For 15 crystals that contain yttrium, we calculated the formation energy, mean nearest-neighbour distance and density of states near the Fermi level with PBEsol in VASP 6.6.1, and the results are gathered in the table below.

| crystal | structure | formation energy (eV/atom) | mean nearest-neighbour distance (Å) | DOS within 0.2 eV of the Fermi level (states/eV per atom) |
|---|---|---|---|---|
| YCoNi4 | Cmmm | −0.27 | 2.446 | 1.2 |
| GdYPt2Sn2 | R3m | −1.03 | 2.839 | 1.1 |
| YHg | R-3m | −0.44 | 3.096 | 0.9 |
| YZrAg6 | R-3m | −0.12 | 2.837 | 0.8 |
| CeLu2YO6 | R32 | −3.53 | 2.172 | 0.8 |
| YZnNi4 | Cmmm | −0.39 | 2.467 | 0.7 |
| YZnSn | Ima2 | −0.53 | 2.765 | 0.6 |
| Y2Mg3Cd5 | Amm2 | −0.10 | 2.823 | 0.5 |
| Y2InPdSn4 | P4/mmm | −0.60 | 3.112 | 0.5 |
| YPt2SnP | P4/nmm | −0.89 | 2.631 | 0.4 |
| YAg3Si2 | P6/mmm | −0.15 | 2.696 | 0.4 |
| Y2MgGe2 | P4/mbm | −0.85 | 2.742 | 0.3 |
| Y3ZrN4 | Cmmm | −1.93 | 2.343 | 0.1 |
| CaYGeH | P-6m2 | −0.51 | 2.478 | 0.1 |
| YMg2PC | P4mm | −0.47 | 2.293 | 0.1 |

For the formation energy, the two extremes are Y2Mg3Cd5, at −0.10 eV/atom, and CeLu2YO6, at −3.53 eV/atom. In this table, the formation energy and the mean nearest-neighbour distance show no clear relation to each other.